# Crystals that contain gallium: formation energy and electronic permittivity

For 10 crystals that contain gallium we computed the formation energy and electronic permittivity with PBEsol in ABINIT, and the results are collected in the table.

| crystal | structure | formation energy (eV/atom) | electronic relative permittivity |
|---|---|---|---|
| AlGaB2N4 | Cm | -0.883 | 5.1 |
| GaAlN2 | P3m1 | -1.065 | 5.2 |
| GaBN2 | P3m1 | -0.594 | 5.5 |
| GaAl3N4 | Pm-3m | -1.090 | 5.8 |
| GaN | wurtzite | -0.626 | 5.9 |
| YGaN2 | P-4m2 | -0.909 | 7.2 |
| ScAlGaN3 | P3m1 | -1.182 | 8.0 |
| YScGaN3 | P3m1 | -1.315 | 9.8 |
| GaBAsN | Cm | -0.212 | 10.3 |
| AlGa2AsP2 | I-4m2 | -0.423 | 10.7 |

The formation energy does not follow the electronic permittivity in any clear way across these crystals. GaAl3N4 and GaN have almost the same electronic permittivity, 5.8 and 5.9, but their formation energy differs clearly, -1.090 eV/atom against -0.626 eV/atom.